The table below lists the Young's modulus, maximum zone-centre phonon frequency without LO shift, formation energy and Debye temperature of 13 crystals of space group R3m that contain selenium, calculated with PBEsol in the unnamed code.

```json
[
  {"crystal": "Zn3CdSeS3", "Young's modulus (GPa)": 72.65, "max. phonon at Γ, no LO shift (cm⁻¹)": 306.9, "formation energy (eV/atom)": -0.7285, "elastic Debye temperature (K)": 289.9},
  {"crystal": "Zn2CdHgSe4", "Young's modulus (GPa)": 52.24, "max. phonon at Γ, no LO shift (cm⁻¹)": 222.2, "formation energy (eV/atom)": -0.4995, "elastic Debye temperature (K)": 201.1},
  {"crystal": "Cu3AsSe3S", "Young's modulus (GPa)": 58.58, "max. phonon at Γ, no LO shift (cm⁻¹)": 309.9, "formation energy (eV/atom)": -0.1483, "elastic Debye temperature (K)": 243.1},
  {"crystal": "Zn2TeSe", "Young's modulus (GPa)": 67.35, "max. phonon at Γ, no LO shift (cm⁻¹)": 212.2, "formation energy (eV/atom)": -0.5074, "elastic Debye temperature (K)": 244.7},
  {"crystal": "Zn3Hg2SeS4", "Young's modulus (GPa)": 62.84, "max. phonon at Γ, no LO shift (cm⁻¹)": 329.9, "formation energy (eV/atom)": -0.5152, "elastic Debye temperature (K)": 234.6},
  {"crystal": "Cd5Te2Se2S", "Young's modulus (GPa)": 39.78, "max. phonon at Γ, no LO shift (cm⁻¹)": 267.3, "formation energy (eV/atom)": -0.4803, "elastic Debye temperature (K)": 174.4},
  {"crystal": "Zn5Cd2Se7", "Young's modulus (GPa)": 61.47, "max. phonon at Γ, no LO shift (cm⁻¹)": 237.7, "formation energy (eV/atom)": -0.6190, "elastic Debye temperature (K)": 238.1},
  {"crystal": "Be4CdSe2S3", "Young's modulus (GPa)": 109.37, "max. phonon at Γ, no LO shift (cm⁻¹)": 637.7, "formation energy (eV/atom)": -0.8300, "elastic Debye temperature (K)": 427.1},
  {"crystal": "ZnAlPSe", "Young's modulus (GPa)": 96.31, "max. phonon at Γ, no LO shift (cm⁻¹)": 434.2, "formation energy (eV/atom)": -0.6177, "elastic Debye temperature (K)": 368.8},
  {"crystal": "GaCdSbSe", "Young's modulus (GPa)": 61.04, "max. phonon at Γ, no LO shift (cm⁻¹)": 222.0, "formation energy (eV/atom)": -0.3352, "elastic Debye temperature (K)": 223.0},
  {"crystal": "ZnTlAsSe", "Young's modulus (GPa)": 57.66, "max. phonon at Γ, no LO shift (cm⁻¹)": 219.5, "formation energy (eV/atom)": -0.1825, "elastic Debye temperature (K)": 203.1},
  {"crystal": "Cd4HgTe3Se2", "Young's modulus (GPa)": 38.40, "max. phonon at Γ, no LO shift (cm⁻¹)": 182.3, "formation energy (eV/atom)": -0.3851, "elastic Debye temperature (K)": 159.5},
  {"crystal": "ZnAl4As4Se", "Young's modulus (GPa)": 94.97, "max. phonon at Γ, no LO shift (cm⁻¹)": 381.4, "formation energy (eV/atom)": -0.4807, "elastic Debye temperature (K)": 355.8}
]
```

The highest Young's modulus in the table belongs to Be4CdSe2S3 (109.37 GPa), the lowest to Cd4HgTe3Se2 (38.40 GPa). A crystal with a higher Young's modulus usually also has a higher Debye temperature, with some exceptions. The comparison of Zn3Hg2SeS4 with Cu3AsSe3S departs from the trend: the Young's modulus is 62.84 GPa for Zn3Hg2SeS4 and 58.58 GPa for Cu3AsSe3S, but the Debye temperature is 234.6 K and 243.1 K, so Zn3Hg2SeS4 has the lower value. The mean Young's modulus is 48.51 GPa among the 3 crystals that contain tellurium and 72.71 GPa among the others.